**Calculated maximum atomic spin moment, density of states near the Fermi level and surface energy of films with (11-20) faces**

For this exercise we took 11 films with (11-20) faces and calculated their maximum atomic spin moment, density of states near the Fermi level and surface energy with PBEsol, using GPAW. The results are in the table.

```
crystal          crystal structure   film  max. spin moment of an atom (μB)  DOS within 0.2 eV of the Fermi level (states/eV per atom)  surface energy (J/m²)
CrCuSe2(11-20)                 R3m  7.4 Å                              2.92                                                      0.230                  0.574
CrCdSe2(11-20)                 R3m  6.2 Å                              3.42                                                      0.383                  0.425
MnNiTe2(11-20)                R-3m  5.7 Å                              3.88                                                      0.510                  0.659
Mn2BiAs(11-20)               P-6m2  7.6 Å                              3.16                                                      0.556                  0.975
SrMn2As2(11-20)              P-3m1  5.9 Å                              2.70                                                      0.596                  0.851
FeMo2(11-20)             CdI2 type  6.5 Å                              2.39                                                      1.017                  2.907
Fe2AsI(11-20)                P-6m2  7.5 Å                              2.43                                                      1.039                  0.914
AlCo(11-20)                WC type  4.1 Å                              1.07                                                      1.299                  2.334
CoRh(11-20)                WC type  6.5 Å                              1.99                                                      1.478                  2.731
Sc2V(11-20)                  P-6m2  4.7 Å                              1.42                                                      1.517                  1.500
NiPt(11-20)                   R-3m  5.4 Å                              0.94                                                      1.800                  2.404
```

When we sorted the crystals by density of states near the Fermi level, the maximum atomic spin moment mostly went the other way: where the density of states near the Fermi level was higher, the maximum atomic spin moment was usually smaller. The trend breaks for MnNiTe2(11-20) and CrCuSe2(11-20). Although the density of states near the Fermi level of MnNiTe2(11-20) is higher (0.510 states/eV per atom, compared with 0.230 states/eV per atom for CrCuSe2(11-20)), the maximum atomic spin moment of MnNiTe2(11-20) is larger (3.88 μB, compared with 2.92 μB).